The table below lists the bulk modulus, elastic constant C11 and lattice parameter a of 9 crystals with the antifluorite structure, all calculated with MACE-MPA-0 in MACE.

```
crystal  bulk modulus (GPa)  C11 (GPa)  a (Å)
Li2S                     38      78.07  5.730
Mg2Ge                    51      99.36  6.387
Cd2Pt                    77      92.26  6.444
Li2O                     84     191.17  4.663
Al2Cu                    99     161.48  5.787
Al2Au                   107     155.45  6.060
Al2Co                   109     167.79  5.623
Al2Pt                   117     152.64  5.933
Rh2P                    234     469.74  5.522
```

The elastic constant C11 spans from 78.07 GPa for Li2S up to 469.74 GPa for Rh2P. Crystals with a higher elastic constant C11 tend to have a smaller lattice parameter a, though the trend is not strict. The trend breaks for Al2Au relative to Li2S, where a higher elastic constant C11 (155.45 GPa rather than 78.07 GPa) comes with a lattice parameter a that is larger, namely 6.060 Å rather than 5.730 Å.